For 8 crystals with the spinel structure, the minimum optical phonon frequency, density and lattice parameter a were calculated with MACE-MPA-0 in MACE. The results are given below.

```
crystal,min. optical phonon at Γ (cm⁻¹),density (g/cm³),a (Å)
MgAl2O4,243.71,3.5,8.1592
Ti2CoO4,125.04,4.7,8.5241
CdAl2O4,135.41,5.1,8.4549
CrIn2O4,71.55,6.0,9.1495
CdNi2O4,-144.20,6.2,8.5923
SiSn2N4,90.01,6.6,8.6563
In2CdO4,78.86,6.7,9.3198
FeNi2Te4,70.96,7.5,10.6369
```

Crystals with a higher density tend to have a larger lattice parameter a as well, though not without exception. One exception is CdAl2O4 compared with Ti2CoO4. Its density of 5.1 g/cm³ exceeds the 4.7 g/cm³ of Ti2CoO4, while its lattice parameter a of 8.4549 Å is smaller than the 8.5241 Å of Ti2CoO4. At 7.5 g/cm³, the density of FeNi2Te4 is the highest in the set. The density of MgAl2O4, 3.5 g/cm³, is the lowest. The table reports imaginary phonon frequencies as negative values. A structure with one or more of these is not stable in this form.